### Computed values for crystals that contain sulfur: volume per atom and effective electron mass

Here is what I got for 6 crystals that contain sulfur. The table lists their volume per atom and effective electron mass, all calculated with PBEsol in VASP. I should add that a calculation like this does not show whether all of these crystals can be made, and some exist only on paper.

<table>
<tr><th>crystal</th><th>structure</th><th>volume per atom (Å³)</th><th>electron mass (mₑ)</th></tr>
<tr><td>Mg3Hg3Se5S</td><td>P31m</td><td>27.0</td><td>0.1</td></tr>
<tr><td>Sr3PbS4</td><td>Pm-3m</td><td>26.4</td><td>0.2</td></tr>
<tr><td>LiIn2AgS4</td><td>I-4</td><td>23.1</td><td>0.2</td></tr>
<tr><td>Zn2Cd2SeS3</td><td>Cm</td><td>22.6</td><td>0.1</td></tr>
<tr><td>MgZnAl4S8</td><td>F-43m</td><td>18.2</td><td>0.4</td></tr>
<tr><td>Al3GaS6</td><td>R3</td><td>17.3</td><td>0.7</td></tr>
</table>

I see a tendency for a larger effective electron mass to come with a smaller volume per atom, with a few entries that don't follow it. I'd point to Sr3PbS4 and Zn2Cd2SeS3 as one exception. The effective electron mass is 0.2 mₑ for Sr3PbS4 and 0.1 mₑ for Zn2Cd2SeS3, while the volume per atom is 26.4 Å³ for Sr3PbS4 and 22.6 Å³ for Zn2Cd2SeS3, so the volume per atom of Sr3PbS4 is larger despite its larger effective electron mass.